**Calculated lattice parameter c and mean nearest-neighbour distance of crystals of space group P31c**

The following 7 crystals of space group P31c are listed with their lattice parameter c and mean nearest-neighbour distance, as calculated with PET-MAD-S 1.6 in the program UPET.

| crystal | c (Å) | mean nearest-neighbour distance (Å) |
|---|---|---|
| Ge3P4 | 7.18 | 2.326 |
| Si3N4 | 5.62 | 1.728 |
| Sn3N4 | 6.58 | 2.033 |
| Ge3As4 | 7.48 | 2.449 |
| Si3As4 | 7.32 | 2.362 |
| Ge3N4 | 5.94 | 1.832 |
| Ge3Sb4 | 8.00 | 2.669 |

Sorted by lattice parameter c, the crystals stand in exactly the same order as when sorted by mean nearest-neighbour distance.